Table of ionisation energy, band gap and electron affinity for films with (100) faces

For 7 films with (100) faces, the ionisation energy, band gap and electron affinity were calculated with PBEsol in GPAW 26.7.0 and collected in the table below. Relaxed structures were taken from prior PBE calculations.

| crystal | crystal structure | film | ionisation energy (eV) | band gap (eV) | electron affinity (eV) |
|---|---|---|---|---|---|
| Al2O3(100) | C2/m | 17.4 Å | 6.887 | 4.215 | 2.7 |
| GaAlN2(100) | Pmn2_1 | 9.5 Å | 5.926 | 2.334 | 3.6 |
| LaLuS3(100) | P2_1/m | 20.6 Å | 5.595 | 1.901 | 3.7 |
| Ga2InAsP2(100) | Imm2 | 8.1 Å | 5.170 | 1.190 | 4.0 |
| AlGa2SbP2(100) | I-4m2 | 4.1 Å | 4.775 | 0.933 | 3.8 |
| Tl2Ag2AsCl(100) | Pmn2_1 | 6.9 Å | 4.539 | 0.829 | 3.7 |
| Pb3SeS2(100) | C2/m | 19.3 Å | 4.366 | 0.392 | 4.0 |

Of all entries, Al2O3(100) had the highest ionisation energy, at 6.887 eV, and Pb3SeS2(100) the lowest, at 4.366 eV. Without exception, each crystal held the same place in the order of ionisation energy as in the order of band gap. The 3 crystals that contain aluminium averaged 5.863 eV in ionisation energy, while all other crystals averaged 4.917 eV.